Values of density and density of states near the Fermi level for crystals of three elements

Below are 9 crystals of three elements. Their density and density of states near the Fermi level come from calculations with PBEsol, run in VASP. The mean atomic mass is not a calculated result. It follows directly from the formula of each crystal.

```
crystal    structure  density (g/cm³)  DOS within 0.2 eV of the Fermi level (states/eV per atom)  mean atomic mass (u)
PrCdAu2      Heusler             12.6                                                       2.68                 161.8
IrRu4W          Amm2             15.6                                                       0.82                 130.1
ZrNi2Sn      Heusler              9.0                                                       0.57                  81.8
HfNbNi6        P-6m2             10.7                                                       0.55                  77.9
Gd2AuSb4       P-4m2              9.2                                                       0.53                 142.6
Rh3Pb2Se2       R-3m             10.8                                                       0.47                 125.9
ZrRu2Sn      Heusler             10.5                                                       0.11                 103.0
Si5Sn2Pb        Cmm2              4.8                                                       0.09                  73.1
La2Sc3N5        Immm              5.9                                                       0.09                  48.3
```

Compare the columns for density of states near the Fermi level and density. Where the density of states near the Fermi level is higher, the density is mostly higher too. Not every pair fits. Compare ZrNi2Sn (density of states near the Fermi level 0.57 states/eV per atom, density 9.0 g/cm³) with Rh3Pb2Se2 (density of states near the Fermi level 0.47 states/eV per atom, density 10.8 g/cm³). The density of states near the Fermi level is higher for ZrNi2Sn, and yet the density is lower. For the density, the two ends of the range are IrRu4W and Si5Sn2Pb. IrRu4W sits at the top with 15.6 g/cm³, and Si5Sn2Pb sits at the bottom with 4.8 g/cm³.